Calculated net spin moments per atom of crystals of three elements

For 9 crystals of three elements, the net spin moments per atom given here were calculated with MS2, using GPAW. Structural relaxation had been done earlier, with rev-vdW-DF2. Unlike the other columns, the mean atomic mass comes from the formula alone and not from the calculations.

```
crystal,structure,mean atomic mass (u),net moment per atom (μB)
Fe2Ge2O5,P-3m1,37,0.910
TaCrSe4,Pmn2_1,91,0.478
Mn4Te3Se,P4mm,85,0.000
Cr2Ge2O5,P-3m1,37,0.534
Mn2Ge2O5,P-3m1,37,0.634
Mn2AsCl,P4mm,55,0.000
MnPS3,C2/m,36,0.000
NiPS3,C2/m,37,0.000
Cr2TeSe,P4mm,78,0.127
```

Among the 3 crystals that contain germanium, the net spin moment per atom averages 0.693 μB, while the others average 0.101 μB. In this table, the mean atomic mass and the net spin moment per atom show no clear relation to each other.